Calculated surface energy, band gap and density of states near the Fermi level for films that contain indium

The following table collects the surface energy, band gap and density of states near the Fermi level for 8 films that contain indium. Every entry comes from a calculation with PBE in Quantum ESPRESSO.

| crystal | crystal structure | film | surface energy (J/m²) | band gap (eV) | DOS within 0.2 eV of the Fermi level (states/eV per atom) |
|---|---|---|---|---|---|
| ZnIn2(101) | I4/mcm | 6.5 Å | 0.45 | 0.00 | 0.537 |
| In2B(001) | Pnnm | 7.6 Å | 0.64 | 0.00 | 0.284 |
| GaInSe2(110) | P4/mmm | 8.6 Å | 0.19 | 0.00 | 0.409 |
| La2InCu2(101) | P4/mbm | 5.3 Å | 0.93 | 0.00 | 0.893 |
| In4CoAu(11-20) | R-3m | 4.5 Å | 0.68 | 0.00 | 0.707 |
| In4AuIr(11-20) | R-3m | 6.9 Å | 0.73 | 0.00 | 0.564 |
| TiIn(11-20) | WC type | 9.3 Å | 1.00 | 0.00 | 1.230 |
| In2Pt(111) | antifluorite | 14.9 Å | 0.69 | 0.00 | 0.420 |

There is a clear tendency here: where the density of states near the Fermi level is higher, the surface energy is usually higher too. A departure from this is found for ZnIn2(101) and In2B(001). Although the density of states near the Fermi level of ZnIn2(101) is higher (0.537 states/eV per atom versus 0.284 states/eV per atom), its surface energy is lower (0.45 J/m² versus 0.64 J/m²).